## Density and mean nearest-neighbour distance of crystals of three elements

13 crystals of three elements listed. Their density and mean nearest-neighbour distance were calculated with PBE, run in GPAW. Mean atomic mass is not a calculated result. It follows from the formula.

| crystal | structure | density (g/cm³) | mean nearest-neighbour distance (Å) | mean atomic mass (u) |
|---|---|---|---|---|
| MgSiN2 | R3m | 3.002 | 1.80 | 20.10 |
| Ga2BP3 | P3m1 | 3.722 | 2.19 | 40.53 |
| YGa3N4 | P3m1 | 5.409 | 2.02 | 44.26 |
| Al2NiRu | P4/mmm | 6.858 | 2.56 | 53.43 |
| Al3Sb2N | P3m1 | 4.095 | 2.31 | 56.41 |
| AlBiN2 | P4/mmm | 8.030 | 2.38 | 65.99 |
| Ga4As3P | Amm2 | 4.768 | 2.45 | 66.83 |
| SiGe2Sn | Imm2 | 4.708 | 2.50 | 73.01 |
| TaNbN2 | P-6 | 10.882 | 2.09 | 75.47 |
| Mn2TeSe | P4/mmm | 6.057 | 2.78 | 79.11 |
| Zn2CdSe3 | P3m1 | 5.215 | 2.51 | 80.01 |
| TiPtSi | half-Heusler | 8.758 | 2.56 | 90.34 |
| MgInSn2 | Heusler | 6.006 | 3.23 | 94.14 |

Trend: higher mean atomic mass, larger mean nearest-neighbour distance. It holds for most rows, not all. One case that does not fit: TaNbN2 against Al2NiRu. The mean atomic mass of TaNbN2 is higher (75.47 u against 53.43 u). Its mean nearest-neighbour distance is smaller (2.09 Å against 2.56 Å). Mean nearest-neighbour distance runs from 1.80 Å for MgSiN2 up to 3.23 Å for MgInSn2.